Below are 11 crystals that contain tantalum. For each one, UPET 0.3.1 calculations at the PET-MAD-S 1.6 level give the density and shear modulus shown.

```json
[
  {"crystal": "Ta2S5 (I4/mmm)", "density (g/cm³)": 3.67, "shear modulus (GPa)": 22.8},
  {"crystal": "TaSbO5 (Pm)", "density (g/cm³)": 6.62, "shear modulus (GPa)": 67.4},
  {"crystal": "LiTaNCl (P-6m2)", "density (g/cm³)": 7.48, "shear modulus (GPa)": 37.6},
  {"crystal": "TaWMo4P6 (Pmm2)", "density (g/cm³)": 8.82, "shear modulus (GPa)": 125.6},
  {"crystal": "HfTa2Si6 (C222)", "density (g/cm³)": 8.84, "shear modulus (GPa)": 125.1},
  {"crystal": "TaMoC2 (R3m)", "density (g/cm³)": 9.34, "shear modulus (GPa)": 40.0},
  {"crystal": "TaW3Si8 (C2/m)", "density (g/cm³)": 9.76, "shear modulus (GPa)": 166.2},
  {"crystal": "HfTa2Nb3C6 (Cm)", "density (g/cm³)": 10.84, "shear modulus (GPa)": 154.2},
  {"crystal": "Ta2Nb3N5 (Amm2)", "density (g/cm³)": 10.86, "shear modulus (GPa)": 211.0},
  {"crystal": "Ta2AsP (Imm2)", "density (g/cm³)": 11.76, "shear modulus (GPa)": 105.1},
  {"crystal": "Ta4CN3 (Fmm2)", "density (g/cm³)": 14.76, "shear modulus (GPa)": 209.7}
]
```

Sort the table by shear modulus, and the density mostly increases along with it. The tendency breaks for TaW3Si8 and Ta2AsP. With 166.2 GPa against 105.1 GPa, the shear modulus of TaW3Si8 is higher, yet its density (9.76 g/cm³) is lower than that of Ta2AsP (11.76 g/cm³). The trend also fails for TaWMo4P6 and TaMoC2. Here TaWMo4P6 reaches a higher shear modulus than TaMoC2 does (125.6 GPa and 40.0 GPa), while the density of TaWMo4P6 is lower than that of TaMoC2 (8.82 g/cm³ and 9.34 g/cm³).